We calculated the density, mean nearest-neighbour distance and band gap of 7 crystals of space group R-3c that contain oxygen with PBE, running the calculations in CP2K 2026.2. The table gathers the results. The mean atomic mass is listed for convenience. It is taken from the formula, not from the calculations.

<table>
<tr><th>crystal</th><th>density (g/cm³)</th><th>mean nearest-neighbour distance (Å)</th><th>mean atomic mass (u)</th><th>band gap (eV)</th></tr>
<tr><td>LuBO3</td><td>6.693</td><td>1.565</td><td>47</td><td>5.1</td></tr>
<tr><td>MgCO3</td><td>2.842</td><td>1.471</td><td>17</td><td>5.0</td></tr>
<tr><td>CdCO3</td><td>4.722</td><td>1.511</td><td>34</td><td>2.6</td></tr>
<tr><td>Rh2O3</td><td>7.694</td><td>2.057</td><td>51</td><td>0.5</td></tr>
<tr><td>Sn3O</td><td>6.553</td><td>2.522</td><td>93</td><td>0.0</td></tr>
<tr><td>Ti2O3</td><td>4.533</td><td>2.021</td><td>29</td><td>0.0</td></tr>
<tr><td>Hf3O</td><td>13.244</td><td>2.248</td><td>138</td><td>0.0</td></tr>
</table>

A crystal with a larger mean nearest-neighbour distance will, more often than not, have a smaller band gap. LuBO3 and MgCO3 run against this tendency. LuBO3 has the larger mean nearest-neighbour distance of the two (1.565 Å and 1.471 Å), while its band gap is larger (5.1 eV and 5.0 eV). Keep in mind that PBE tends to give band gaps that are smaller than measured values.